**Minimum direct gap and ionisation energy of films with (110) faces**

The table below lists minimum direct gap and ionisation energy for 17 films with (110) faces, calculated with PBE in Quantum ESPRESSO.

```
crystal         crystal structure                     film  minimum direct gap (eV)  ionisation energy (eV)
SnPbTe2(110)               P4/mmm                   19.4 Å                      0.7                   4.308
AlCuSe2(110)                I-42d                    8.0 Å                      1.6                   5.321
Li2Te(110)           antifluorite                   11.5 Å                      2.7                   5.100
CsTlI2(110)                     –  11 Å, Tl at the surface                      2.8                   5.788
SiC(110)              zinc blende          7.7 Å, H-capped                      2.2                   5.126
NbBO4(110)               I4_1/amd                    6.7 Å                      2.8                   7.842
Cs2GaAgF6(110)              Fm-3m                    9.5 Å                      2.6                   6.385
Si2N2O(110)                Cmc2_1                    4.7 Å                      3.5                   6.765
TiO2(110)                    C2/m                    7.2 Å                      2.9                   7.316
Ba2AgSb(110)              Heusler                   14.8 Å                      0.4                   2.945
CdF2(110)                fluorite                    5.8 Å                      2.8                   7.157
SiO2(110)                  rutile                    6.0 Å                      4.1                   8.109
Na2ClF(110)                P4/mmm                   13.3 Å                      5.0                   6.695
In2SbAs(110)                    –   9 Å, As at the surface                      0.6                   4.731
RbAu(110)               CsCl type                   11.9 Å                      0.9                   3.567
BP(110)                         –   10 Å, P at the surface                      1.5                   5.581
ZnO(110)                        –  10 Å, Zn at the surface                      1.2                   6.005
```

As a rule, ionisation energy and minimum direct gap go up together here: a higher ionisation energy mostly comes with a larger minimum direct gap. ZnO(110) and Li2Te(110) do not fit the tendency. The ionisation energy of ZnO(110) is higher (6.005 eV against 5.100 eV), while its minimum direct gap is smaller (1.2 eV against 2.7 eV). The ionisation energy of SiO2(110) is the highest in the set (8.109 eV), and that of Ba2AgSb(110) is the lowest (2.945 eV). For the 5 entries that contain oxygen, the average ionisation energy comes to 7.207 eV, and for the remainder to 5.225 eV.